# Effective electron mass and band gap of crystals that contain oxygen

For 9 crystals that contain oxygen, the effective electron mass and band gap below were calculated with PBE+D3(BJ) in SIESTA 5.4.2. The structures were relaxed beforehand with PBE. The column for mean atomic mass is derived from the formula alone.

```
crystal    structure  electron mass (mₑ)  mean atomic mass (u)  band gap (eV)
Sr4Sb2O       I4/mmm               0.209                    87            1.1
SnSiO4          Pmmm               0.234                    35            1.3
AlGa2InO6         Cm               0.243                    38            2.0
SnSiO4        I4_1md               0.264                    35            1.9
Zn2As2O7        C2/m               0.270                    36            1.8
Al2GaInO6         Cm               0.289                    33            2.6
Al3InO6           Cm               0.333                    29            3.0
Na2BiSbO6         R3               0.414                    47            1.5
SiGeO4            C2               0.803                    27            4.1
```

SiGeO4 has the largest effective electron mass in the table (0.803 mₑ), and Sr4Sb2O has the smallest (0.209 mₑ). Crystals with a larger band gap mostly have a larger effective electron mass. One exception: AlGa2InO6 has a larger band gap than Na2BiSbO6 (2.0 eV against 1.5 eV), while its effective electron mass is smaller (0.243 mₑ against 0.414 mₑ).

As is usual for PBE+D3(BJ), the calculated band gaps are expected to be smaller than measured ones.